**Indium-doped crystals and their substitution energy and maximum gap near the Fermi level**

The table that follows gathers 14 indium-doped crystals together with their substitution energy and maximum gap near the Fermi level. The values are not measured but calculated, with PBEsol as implemented in the unnamed code.

| crystal | crystal structure | defect | substitution energy (eV) | max. gap near the Fermi level (eV) |
|---|---|---|---|---|
| ZrSiO4 | I4_1/a | In-doped, cell of 60 atoms | 6.45 | 4.207 |
| Si3Ge3N8 | Pm | In-doped, cell of 28 atoms | 5.41 | 2.626 |
| MgGeO3 | R-3 | In-doped, cell of 40 atoms | 4.93 | 3.221 |
| Mg2ZnO3 | P-3m1 | In-doped, cell of 48 atoms | 4.67 | 2.284 |
| Ge3N4 | P31c | In-doped, cell of 28 atoms | 2.99 | 2.041 |
| SiGe5N8 | Pm | In-doped, cell of 28 atoms | 2.90 | 2.187 |
| SiGe4SnN8 | I-4 | In-doped, cell of 28 atoms | 2.00 | 1.218 |
| MgSiP2 | I-42d | In-doped, cell of 40 atoms | 1.62 | 1.154 |
| MgGa2SiN4 | I-42m | In-doped, cell of 40 atoms | 1.41 | 2.555 |
| MgCu2SiS4 | Pmn2_1 | In-doped, cell of 32 atoms | 1.16 | 1.575 |
| PbTiO3 | P4mm | In-doped, cell of 30 atoms | 1.08 | 0.987 |
| Cu2SiS3 | Cc | In-doped, cell of 36 atoms | 0.54 | 1.047 |
| BeAg2SnS4 | I-4 | In-doped, cell of 32 atoms | 0.26 | 0.883 |
| Zn2CdHgSe2S2 | Pm | In-doped, cell of 32 atoms | -0.06 | 0.406 |

By and large, maximum gap near the Fermi level and substitution energy move in the same direction in this table. I note an exception in In-doped MgGa2SiN4 and In-doped Ge3N4. Although In-doped MgGa2SiN4 has a larger maximum gap near the Fermi level (2.555 eV) than In-doped Ge3N4 (2.041 eV), its substitution energy of 1.41 eV is lower than the 2.99 eV found for In-doped Ge3N4. Likewise, In-doped MgCu2SiS4 has a larger maximum gap near the Fermi level than In-doped MgSiP2, at 1.575 eV against 1.154 eV, while its substitution energy of 1.16 eV is nonetheless lower than the value of 1.62 eV for In-doped MgSiP2.

The defect energies here assume that any atom added or removed is exchanged with its pure element. The defects themselves are neutral.